**Calculated mean nearest-neighbour distance, electron affinity and minimum direct gap of films that contain phosphorus**

The table below lists the mean nearest-neighbour distance, electron affinity and minimum direct gap of 10 films that contain phosphorus, calculated with LDA in SIESTA.

| crystal | crystal structure | film | mean nearest-neighbour distance (Å) | electron affinity (eV) | minimum direct gap (eV) |
|---|---|---|---|---|---|
| Na3P(0001) | P6_3/mmc | 8.8 Å | 2.835 | 1.8 | 0.7 |
| Al4PN3(11-20) | P3m1 | 6.5 Å | 1.882 | 3.5 | 1.5 |
| Ca4SbPO(100) | I4mm | 9.1 Å | 2.494 | 1.8 | 0.6 |
| Ga3AsP2(010) | Imm2 | 17.5 Å | 2.356 | 4.4 | 1.5 |
| InP(10-10) | wurtzite | 14.6 Å | 2.509 | 4.3 | 1.0 |
| Ga3As2P(11-20) | P3m1 | 7.9 Å | 2.379 | 4.2 | 1.5 |
| YPO4(100) | – | 10 Å, O at the surface | 1.663 | 2.4 | 5.1 |
| NaSnP(11-20) | P6_3mc | 7.7 Å | 2.632 | 2.7 | 1.0 |
| Al2Ga2In2As3P3(100) | – | 8 Å, P at the surface | 2.413 | 4.2 | 1.2 |
| AlP(11-20) | wurtzite | 7.7 Å | 2.322 | 4.0 | 1.8 |

There is a general tendency for the mean nearest-neighbour distance to be smaller in crystals whose minimum direct gap is larger, with some departures. One departure from the trend: NaSnP(11-20) has a larger minimum direct gap than Ca4SbPO(100) (1.0 eV versus 0.6 eV), while its mean nearest-neighbour distance is larger (2.632 Å versus 2.494 Å). Of the crystals listed, YPO4(100) has the largest minimum direct gap, at 5.1 eV, while Ca4SbPO(100) has the smallest, at 0.6 eV.